For 7 crystals that contain selenium, the Debye temperature, volume per atom and bulk modulus were calculated with WC. The calculations were done in GPAW 26.7.0. The table shows the results.

```
crystal      structure  elastic Debye temperature (K)  volume per atom (Å³)  bulk modulus (GPa)
AlGaTeSeS           Cc                         228.76                  26.6                25.4
Sr2TeSe         P4/mmm                         234.37                  33.1                40.1
PbSe         rock salt                         204.89                  28.3                54.6
Mg2SeS           P-4m2                         281.59                  24.3                52.6
Al2TeSeS            Cc                         247.10                  26.3                26.1
MgSe       zinc blende                         239.24                  26.2                47.8
BaSe         rock salt                         215.14                  35.4                40.2
```

The Debye temperature ranges from 204.89 K for PbSe to 281.59 K for Mg2SeS. Crystals with a larger volume per atom tend to have a lower Debye temperature. This is a general trend and not a strict rule. The trend does not hold for Sr2TeSe and AlGaTeSeS. Sr2TeSe has a volume per atom of 33.1 Å³, while AlGaTeSeS has 26.6 Å³. However, Sr2TeSe has a Debye temperature of 234.37 K, which is higher than the 228.76 K of AlGaTeSeS. The mean Debye temperature differs between two groups. It is 252.48 K for the 3 crystals that contain sulfur. It is 223.41 K for the others.